Calculated maximum atomic spin moment and maximum gap near the Fermi level of point defects in crystals that contain oxygen

This table covers 14 point defects in crystals that contain oxygen. Their maximum atomic spin moment and maximum gap near the Fermi level were obtained from calculations with PBE+D3(BJ) in SIESTA 5.4.2. The crystal structures were relaxed beforehand with PBEsol.

```
crystal     crystal structure                                      defect  max. spin moment of an atom (μB)  max. gap near the Fermi level (eV)
BaSnO3       cubic perovskite                Ba vacancy, cell of 34 atoms                              0.10                                0.58
Na4SiO4                   P-1  Na vacancy (site 1 of 4), cell of 35 atoms                              0.15                                3.45
SrAu2O4                I4_1/a                Sr vacancy, cell of 27 atoms                              0.16                                1.37
Lu2O3                    Ia-3  Lu vacancy (site 2 of 2), cell of 39 atoms                              0.19                                4.00
Si3CO8                     C2                  Al-doped, cell of 48 atoms                              0.23                                5.77
MgZnO2                   P3m1                Zn vacancy, cell of 35 atoms                              0.30                                2.12
Mg3B2O6                  Pnnm                                      25% Hg                              0.30                                2.32
GaNO4                     I-4                  Sn-doped, cell of 24 atoms                              0.31                                2.12
Mg3ZnO4                  Cmmm                  Ag-doped, cell of 32 atoms                              0.41                                1.85
BaAl2Si2O8                P-3                  Ga-doped, cell of 39 atoms                              0.45                                4.86
In2CdO4                spinel                Cd vacancy, cell of 27 atoms                              0.48                                0.99
GeSn3O8                  Cmmm  Sn vacancy (site 1 of 2), cell of 23 atoms                              0.56                                0.96
Ca3SiO5                   R3m                  As-doped, cell of 27 atoms                              0.58                                2.91
Si2CO6                     C2                Si vacancy, cell of 35 atoms                              0.85                                5.00
```

In these crystals, the maximum atomic spin moment and the maximum gap near the Fermi level do not appear to be related in any clear way. Among the crystals listed, the Si vacancy in Si2CO6 has the largest maximum atomic spin moment, at 0.85 μB, and the Ba vacancy in BaSnO3 the smallest maximum atomic spin moment, at 0.10 μB.